## Table of density, elastic constant C33 and maximum zone-centre phonon frequency without LO shift for crystals that contain silver

This exercise uses 14 crystals that contain silver. Their density, elastic constant C33 and maximum zone-centre phonon frequency without LO shift come from calculations with PET-OMAD-S in UPET.

```
crystal     structure  density (g/cm³)  C33 (GPa)  max. phonon at Γ, no LO shift (cm⁻¹)
AlAg2Ru2As       P4mm              8.8      204.3                                 338.3
GaAgTeSe       P4/mmm              7.3      131.1                                 164.8
InAg3Au           R3m             11.8      159.7                                 172.4
In2AgSn2       I4/mmm              8.0       57.0                                 112.7
Ag2W3O9         P-3m1              8.7      308.1                                 863.9
Lu4Ag2AuIr       R-3m             13.2      161.8                                 123.5
MgZnAg6        P4/mmm              9.3      131.4                                 232.8
InAg           P6/mmm              8.4      101.6                                 183.3
AgMo           P4/nmm             10.5      163.1                                 254.0
ZnAgPt6        P4/mmm             18.7      280.7                                 199.2
SrCuAgGe2       I-4m2              6.9      128.1                                 219.4
Zn2InAgSe4      I-42m              5.6       76.5                                 216.7
KYAg10         P6/mmm              8.3      143.8                                 230.9
CuAgSe         P4/nmm              8.2      134.4                                 188.2
```

As a rule, the elastic constant C33 is higher in the crystals whose density is higher. The rule is not strict. Compare InAg3Au and Ag2W3O9. The density is higher for InAg3Au, 11.8 g/cm³ against 8.7 g/cm³. Still, the elastic constant C33 of InAg3Au is lower, 159.7 GPa against 308.1 GPa. In2AgSn2 and SrCuAgGe2 give a second exception. In2AgSn2 has the higher density, 8.0 g/cm³ against 6.9 g/cm³. Yet its elastic constant C33 is lower, at 57.0 GPa against 128.1 GPa for SrCuAgGe2.